## Table of band gap and electron affinity for sheets that contain tungsten

This table holds calculated band gap and electron affinity for 6 sheets that contain tungsten. The method was r2SCAN+rVV10, run in VASP 6.6.1. Relaxation of the structures was done first, with rev-vdW-DF2.

\begin{tabular}{lrrr}
\hline
crystal & form & band gap (eV) & electron affinity (eV) \\
\hline
WS2 & 3 layers & 1.36 & 4.08 \\
WMoSe4 & 2 layers & 1.38 & 3.94 \\
WMoTe4 & 2 layers & 1.07 & 3.83 \\
WTe2 & 3 layers & 1.05 & 3.74 \\
WTeSe & single layer & 1.30 & 3.70 \\
WSe2 & turned 180°, Se over a hollow & 1.58 & 3.69 \\
\hline
\end{tabular}

No clear trend links the band gap to the electron affinity in these crystals. WTeSe and WSe2 have nearly the same electron affinity, 3.70 eV and 3.69 eV. Their band gap differs clearly, 1.30 eV against 1.58 eV.